**Results for point defects in crystals that contain potassium: maximum shift of a host atom, gap between filled and empty levels and outward shift of the neighbours**

Listed below are the calculated maximum shift of a host atom, gap between filled and empty levels and outward shift of the neighbours of 6 point defects in crystals that contain potassium. All values come from PBE calculations carried out in VASP 6.6.1.

```
crystal	crystal structure	defect	max. shift of a host atom (Å)	gap between filled and empty levels (eV)	mean outward shift of neighbours (Å)
K2NaCl3	P-3m1	Na vacancy, −1.2% biaxial strain in the (0001) plane, cell of 23 atoms	0.16	0.0	0.1
K2NiF4	I4/mmm	K vacancy, cell of 27 atoms	0.16	0.0	0.1
KNaNbSbO6	F-43m	Na vacancy, cell of 39 atoms	0.05	0.0	0.1
K2NaGaP2	Ibam	Ga-on-P antisite, cell of 24 atoms	0.16	0.2	0.0
KInS2	R-3m	In-on-K antisite, cell of 28 atoms	0.03	1.5	0.0
KTlI2	P4/mmm	K-on-Tl antisite, cell of 32 atoms	0.03	2.6	0.0
```

The outward shift of the neighbours broadly runs against the gap between filled and empty levels: where the gap between filled and empty levels is larger, the outward shift of the neighbours is mostly smaller. The 3 crystals that contain sodium have a mean gap between filled and empty levels of 0.1 eV, while the others have a mean of 1.4 eV.